The following table gives the shear modulus, volume per atom and Debye temperature for 15 crystals that contain aluminium. Every entry is the result of a SevenNet-0 calculation performed with SevenNet.

| crystal | shear modulus (GPa) | volume per atom (Å³) | elastic Debye temperature (K) |
|---|---|---|---|
| AlGaInSb3 (Cm) | 14.02 | 32.213 | 176.85 |
| Th2Al (I4/mcm) | 16.19 | 28.212 | 143.41 |
| AlIn2As3 (P3m1) | 21.01 | 27.544 | 229.92 |
| LuScAl2Se6 (P2_1/c) | 22.46 | 23.684 | 240.41 |
| AlGaIn3P5 (Imm2) | 28.76 | 24.020 | 304.74 |
| AlInP2 (P-4m2) | 30.94 | 23.452 | 340.74 |
| Al5CoNi4 (P4/mmm) | 44.77 | 11.943 | 403.04 |
| La2YAlO6 (R-3) | 48.76 | 13.423 | 398.85 |
| AlGaCu2O4 (Imm2) | 57.43 | 10.797 | 487.36 |
| BaLaAlO4 (I4mm) | 57.99 | 13.932 | 420.52 |
| YAlInN3 (P3m1) | 69.37 | 12.124 | 485.12 |
| Al4InN5 (R3m) | 87.12 | 11.676 | 670.31 |
| NbAlO4 (Pbcn) | 96.24 | 10.388 | 676.58 |
| TaNbAl2O8 (Immm) | 102.94 | 10.633 | 628.86 |
| LuScAl2O6 (P4/mmm) | 104.22 | 9.859 | 634.06 |

The highest shear modulus in the table belongs to LuScAl2O6 and the lowest to AlGaInSb3. I find that Debye temperature and shear modulus tend to rise together: where the Debye temperature is higher, the shear modulus is usually higher as well. Consider Al4InN5 and TaNbAl2O8. The Debye temperature is 670.31 K for Al4InN5 and 628.86 K for TaNbAl2O8, so Al4InN5 has the higher Debye temperature. Its shear modulus, however, is lower: 87.12 GPa, as against 102.94 GPa. I find another exception in NbAlO4 and LuScAl2O6. With a Debye temperature of 676.58 K, NbAlO4 exceeds LuScAl2O6 (634.06 K), but the shear modulus of NbAlO4, 96.24 GPa, is lower than the 104.22 GPa found for LuScAl2O6. Averaged over the 6 crystals that contain oxygen, the shear modulus is 77.93 GPa. For the remaining crystals the mean is 37.18 GPa. Whether all of these crystals can be synthesised is not something these calculations reveal, and some of them exist only on paper.